Each of the 14 crystals that contain silver in the table has its longitudinal speed of sound and maximum zone-centre phonon frequency without LO shift from a calculation with MACE-MPA-0, run in MACE 0.3.16.

```
crystal      structure  longitudinal speed of sound (km/s)  max. phonon at Γ, no LO shift (cm⁻¹)
In3AgSb2Se2      P-4m2                                3.29                                   178
CaLa2CdAg4      P4/mmm                                3.10                                   156
Al8Cu3Ag          C222                                5.54                                   310
Co2AgSn           Pmm2                                3.85                                   215
Mn2NiAg         P4/mmm                                4.73                                   218
NiCu2Ag         P4/mmm                                4.57                                   220
CoAgSn2          P-3m1                                3.78                                   193
Ag4Mo             I4/m                                3.85                                   152
Li2AgP        P6_3/mmc                                4.62                                   410
Al3CoAg           P3m1                                6.24                                   360
InAgPt6         P4/mmm                                3.79                                   171
AgRu3             Cmmm                                5.68                                   199
AlCo2Ag         P4/mmm                                5.14                                   275
AlAg6Sn           Pmm2                                3.37                                   184
```

The highest maximum zone-centre phonon frequency without LO shift belongs to Li2AgP (410 cm⁻¹), the lowest maximum zone-centre phonon frequency without LO shift to Ag4Mo (152 cm⁻¹). The maximum zone-centre phonon frequency without LO shift and the longitudinal speed of sound tend to rise together: a higher maximum zone-centre phonon frequency without LO shift usually comes with a higher longitudinal speed of sound. Li2AgP and AgRu3 go against the tendency. With 410 cm⁻¹ against 199 cm⁻¹, the maximum zone-centre phonon frequency without LO shift of Li2AgP is higher, while its longitudinal speed of sound, 4.62 km/s, is lower than that of AgRu3, 5.68 km/s. Among the 4 crystals that contain aluminium, the mean maximum zone-centre phonon frequency without LO shift is 282 cm⁻¹. The other crystals give a mean of 211 cm⁻¹.